## Minimum direct gaps across a set of crystals that contain gallium

For this exercise we calculated the minimum direct gaps of 6 crystals that contain gallium with GLLB-SC, using GPAW, and collected the results in the table. Keep in mind that the geometries come from a PBEsol relaxation carried out beforehand. The column with the mean atomic mass comes straight from the formula, not from the calculations.

```
crystal    structure  mean atomic mass (u)  minimum direct gap (eV)
Al2GaInN4     P4/mmm                 36.82                      3.3
GaIn2P3         P3m1                 65.38                      1.3
AlGa4As5         I-4                 68.05                      1.4
GaAl3As4        Amm2                 56.29                      1.9
BaHfGa2O6      I-42m                 55.13                      4.8
ScGaN2        Pmc2_1                 35.67                      4.3
```

Crystals with a larger minimum direct gap mostly have a lower mean atomic mass, although this is a tendency rather than a strict rule. The tendency does not hold for AlGa4As5 and GaIn2P3. The minimum direct gap of AlGa4As5 is larger, 1.4 eV against 1.3 eV, but its mean atomic mass, 68.05 u, is higher than that of GaIn2P3, 65.38 u.

Among the crystals that contain aluminium, 3 in number, the minimum direct gap averages 2.2 eV. The other crystals average 3.5 eV. The minimum direct gap is largest for BaHfGa2O6, at 4.8 eV, and smallest for GaIn2P3, at 1.3 eV.